**Calculated net spin moments per atom of crystals of space group P6/mmm**

For 6 crystals of space group P6/mmm, I calculated the net spin moments per atom with vdW-DF-cx, using SIESTA. The values are collected below. The crystal structures had been relaxed with PBEsol before these calculations. For clarity, the mean atomic mass is derived from the formula and is not a calculated result.

```
crystal   net moment per atom (μB)  mean atomic mass (u)
NbFe6Pb6                       1.2                 128.6
NbFe6Sn6                       1.0                  87.7
NbFe6Ge6                       0.6                  66.4
NbFe6Si6                       0.5                  45.9
CrB2                           0.2                  24.5
YNi5                           0.2                  63.7
```

On the whole, the net spin moment per atom follows the mean atomic mass: where the mean atomic mass is higher, the net spin moment per atom is usually larger too. One departure from the trend: YNi5 has a higher mean atomic mass than NbFe6Si6 (63.7 u versus 45.9 u), while its net spin moment per atom is smaller (0.2 μB versus 0.5 μB).